### Point defects in crystals that contain niobium and their maximum shift of a host atom, density of states near the Fermi level, outward shift of the neighbours and defect formation energy

Below are maximum shift of a host atom, density of states near the Fermi level, outward shift of the neighbours and defect formation energy of 12 point defects in crystals that contain niobium, calculated with PBE using the unnamed plane-wave code.

```
crystal    crystal structure                                                                     defect  max. shift of a host atom (Å)  DOS within 0.4 eV of the Fermi level (states/eV per atom)  mean outward shift of neighbours (Å)  defect formation energy (eV)
Nb2AsP                  Imm2  P-on-As antisite, +2% biaxial strain in the (001) plane, cell of 36 atoms                          0.049                                                      0.294                                -0.047                        -0.570
Hf2Nb3WN6               P3m1                           W-on-Hf antisite (site 1 of 2), cell of 48 atoms                          0.046                                                      0.324                                -0.043                         2.696
TiNbCo4                F-43m                                               Nb vacancy, cell of 23 atoms                          0.353                                                      1.445                                -0.042                         2.572
TaNbVN3                 Amm2                                         V-on-Nb antisite, cell of 30 atoms                          0.036                                                      0.165                                -0.032                         0.116
TaNbN2                  Amm2       N vacancy, +3% biaxial strain in the (11-20) plane, cell of 31 atoms                          0.057                                                      0.273                                 0.008                         2.686
TiNbMo2                 C2/m                                        Ti-on-Mo antisite, cell of 32 atoms                          0.101                                                      1.076                                 0.010                         0.093
Ba2ZrNbO6             P4/mmm                        O vacancy (next to 1 Nb and 1 Zr), cell of 29 atoms                          0.050                                                      0.288                                 0.012                         6.241
Ta3Nb2C5                R-3m                                               Nb vacancy, cell of 39 atoms                          0.085                                                      0.309                                 0.030                         4.288
HfNbW2C3                 R3m                                  W vacancy (6-fold site), cell of 27 atoms                          0.105                                                      0.420                                 0.034                         2.792
ZrHfNbN3                Imm2                                               Nb vacancy, cell of 29 atoms                          0.141                                                      0.293                                 0.083                         0.741
Nb2Se3                P2_1/m                                 Se vacancy (5-fold site), cell of 29 atoms                          0.191                                                      0.496                                 0.099                         3.098
ZrNbN2                 P-6m2                                               Nb vacancy, cell of 35 atoms                          0.138                                                      0.377                                 0.119                         3.103
```

Density of states near the Fermi level ranges from 0.165 states/eV per atom for the V-on-Nb antisite in TaNbVN3 up to 1.445 states/eV per atom for the Nb vacancy in TiNbCo4. Crystals with a higher density of states near the Fermi level mostly have a larger maximum shift of a host atom as well. The W-on-Hf antisite in Hf2Nb3WN6 and the N vacancy in TaNbN2 go against this: the W-on-Hf antisite in Hf2Nb3WN6 has the higher density of states near the Fermi level of the two (0.324 states/eV per atom against 0.273 states/eV per atom), yet its maximum shift of a host atom is smaller, 0.046 Å against 0.057 Å. The tendency also fails for the Ti-on-Mo antisite in TiNbMo2 and the Nb vacancy in ZrHfNbN3. Although the Ti-on-Mo antisite in TiNbMo2 has the higher density of states near the Fermi level of the two (1.076 states/eV per atom versus 0.293 states/eV per atom), its maximum shift of a host atom is smaller: 0.101 Å against 0.141 Å.

All defects are neutral. Their energies refer to atoms exchanged with the pure elements.